The following table summarises the lattice parameter b, lattice parameter a and maximum atomic spin moment obtained so far for 8 crystals of space group Pmmn that contain indium. Every value comes from a calculation with PBE, run in VASP 6.6.1.

```
crystal      b (Å)  a (Å)  max. spin moment of an atom (μB)
LaIn6Ni3      7.65   4.41                               0.0
SrIn3Ni3      7.66   4.22                               0.0
SrIn3Ni2Au    8.09   4.15                               0.0
Hf3Cr2Ga5In   8.98   5.40                               0.2
LaIn6Co2Ni    7.54   4.45                               1.1
LaIn6Fe3      7.70   4.44                               2.3
LaIn6Fe2Ni    7.65   4.45                               2.3
LaMn2In6Ni    7.71   4.48                               3.0
```

LaIn6Co2Ni and LaMn2In6Ni have almost the same lattice parameter a (4.45 Å and 4.48 Å), yet their maximum atomic spin moment differs clearly, at 1.1 μB and 3.0 μB. The table suggests that a larger lattice parameter a goes, more often than not, with a larger maximum atomic spin moment. Against this trend, Hf3Cr2Ga5In combines a larger lattice parameter a than LaIn6Fe3 (5.40 Å versus 4.44 Å) with a maximum atomic spin moment that is smaller (0.2 μB versus 2.3 μB).